Below are 16 point defects in crystals that contain selenium. For each, the table gives maximum shift of a host atom, outward shift of the neighbours and defect formation energy as calculated with r2SCAN+D3(BJ) in VASP 6.6.1.

| crystal | crystal structure | defect | max. shift of a host atom (Å) | mean outward shift of neighbours (Å) | defect formation energy (eV) |
|---|---|---|---|---|---|
| Hf2Se3S | P3m1 | S vacancy, cell of 23 atoms | 0.078 | 0.08 | 4.76 |
| ZrHfSeS3 | P3m1 | S vacancy (site 1 of 3), cell of 23 atoms | 0.080 | 0.08 | 4.73 |
| W2Mo2SeS7 | P3m1 | W vacancy (next to 3 S and 3 Se), cell of 35 atoms | 0.129 | −0.01 | 5.55 |
| Mo4Te3SeS4 | P3m1 | S vacancy (site 2 of 4), cell of 35 atoms | 0.149 | 0.05 | 3.69 |
| PtSnSe3S | P3m1 | Sn vacancy, cell of 23 atoms | 0.160 | −0.01 | 4.68 |
| Mo2Se3S | Imm2 | Mo vacancy (next to 2 S and 4 Se), cell of 23 atoms | 0.165 | −0.05 | 6.14 |
| In2SeS | P-3m1 | In-on-S antisite, cell of 32 atoms | 0.167 | 0.01 | 3.42 |
| Ga2SeS | R3m | Ga-on-S antisite, cell of 28 atoms | 0.199 | 0.14 | 3.63 |
| In4Se3S | P3m1 | S vacancy, cell of 31 atoms | 0.220 | −0.22 | 2.95 |
| PtSnSe2S2 | P2/m | Pt-on-Se antisite, cell of 24 atoms | 0.271 | −0.11 | 1.56 |
| TiMoTe2Se2 | P3m1 | Te-on-Ti antisite, cell of 24 atoms | 0.351 | 0.24 | 4.16 |
| SiSe2 | Ibam | Se vacancy, cell of 35 atoms | 0.355 | −0.05 | 1.59 |
| NbW3SeS7 | P3m1 | S vacancy (site 7 of 7), cell of 35 atoms | 0.356 | 0.16 | 2.76 |
| NbWSe2S2 | P-6m2 | S vacancy, cell of 23 atoms | 0.397 | 0.16 | 2.79 |
| SnSe2 | CdI2 type | Sn vacancy, cell of 26 atoms | 0.937 | −0.06 | 2.09 |
| TiWSe2S2 | P-6m2 | Ti vacancy, cell of 23 atoms | 0.991 | 0.02 | 4.71 |

The outward shift of the neighbours of the Te-on-Ti antisite in TiMoTe2Se2 is 0.24 Å, the largest here. The outward shift of the neighbours of the S vacancy in In4Se3S is −0.22 Å, the smallest here. In this table, outward shift of the neighbours and defect formation energy show no clear relation. Split the table by whether the crystals contain tin. The 3 that do have a mean outward shift of the neighbours of −0.06 Å. The others average 0.05 Å. The defects are neutral. Their energies are for atoms exchanged with the pure elements.